The table below lists the band gap, effective hole mass and mean nearest-neighbour distance of 13 crystals of space group Cm, calculated with rev-vdW-DF2 in VASP. Unlike the other columns, the mean atomic mass is not calculated but simply read off from the formula.

| crystal | mean atomic mass (u) | band gap (eV) | hole mass (mₑ) | mean nearest-neighbour distance (Å) |
|---|---|---|---|---|
| W2Mo2Te7S | 124 | 0.6 | 3.206 | 2.6544 |
| Zr2Se3S | 75 | 0.3 | 0.331 | 2.6274 |
| Mo4Te5Se3 | 105 | 0.5 | 1.763 | 2.6247 |
| GaIn3Se3S | 85 | 0.3 | 0.197 | 2.5637 |
| Mo4Te5SeS2 | 97 | 0.3 | 1.624 | 2.5579 |
| W4TeSe6S | 114 | 0.8 | 0.988 | 2.5293 |
| WTeS | 114 | 0.9 | 1.113 | 2.5203 |
| Al3InSe4 | 64 | 1.1 | 0.335 | 2.4805 |
| Ga8Te2Se3S3 | 72 | 0.7 | 0.277 | 2.4534 |
| W3TeS5 | 93 | 0.8 | 0.829 | 2.4505 |
| AlB4P2N3 | 17 | 0.7 | 0.505 | 1.5756 |
| GaB3AsN3 | 27 | 0.3 | 0.387 | 1.5709 |
| ScB5N6 | 15 | 3.0 | 2.041 | 1.5096 |

Of the crystals in the table, W2Mo2Te7S has the largest mean nearest-neighbour distance, 2.6544 Å, and ScB5N6 the smallest, 1.5096 Å. The table suggests that the mean atomic mass generally follows the mean nearest-neighbour distance: crystals whose mean nearest-neighbour distance is larger mostly have a mean atomic mass that is higher too. The tendency does not hold for Zr2Se3S and WTeS. With a larger mean nearest-neighbour distance (2.6274 Å against 2.5203 Å), Zr2Se3S still has a lower mean atomic mass (75 u against 114 u). With 2.5203 Å and 2.4805 Å, WTeS and Al3InSe4 hardly differ in mean nearest-neighbour distance, and yet the mean atomic mass of WTeS, 114 u, is clearly distinct from that of Al3InSe4, 64 u.